**Computed surface energy and band gap for films that contain nitrogen**

This section records the surface energy and band gap calculated for 10 films that contain nitrogen. All values came from PBEsol calculations carried out in ABINIT 10.8.3.

\begin{tabular}{lrrrr}
\hline
crystal & crystal structure & film & surface energy (J/m²) & band gap (eV) \\
\hline
NbN(11-20) & WC type & 8.8 Å & 3.2 & 0.0 \\
Ge2SiN4(010) & P2\_1/m & 7.6 Å & 2.4 & 1.0 \\
GaAlN2(11-20) & P3m1 & 9.4 Å & 2.1 & 2.3 \\
LiSi2N3(110) & Cmc2\_1 & 4.6 Å & 1.8 & 3.3 \\
TiSiN2O(010) & Cc & 5.8 Å & 1.6 & 2.0 \\
AlBN2(010) & Cm & 6.8 Å & 1.6 & 1.9 \\
Sc4InN5(001) & I4/m & 6.8 Å & 1.2 & 1.2 \\
ScInN2(001) & I4\_1/amd & 6.8 Å & 1.1 & 0.2 \\
YSc2In2N5(010) & Immm & 4.7 Å & 1.0 & 1.5 \\
Li3N(10-10) & P6/mmm & 9.4 Å & 0.6 & 0.9 \\
\hline
\end{tabular}

The surface energy and the band gap did not appear to be related in any clear way for these crystals. The largest band gap in the table was that of LiSi2N3(110) (3.3 eV), and the smallest was that of NbN(11-20) (0.0 eV).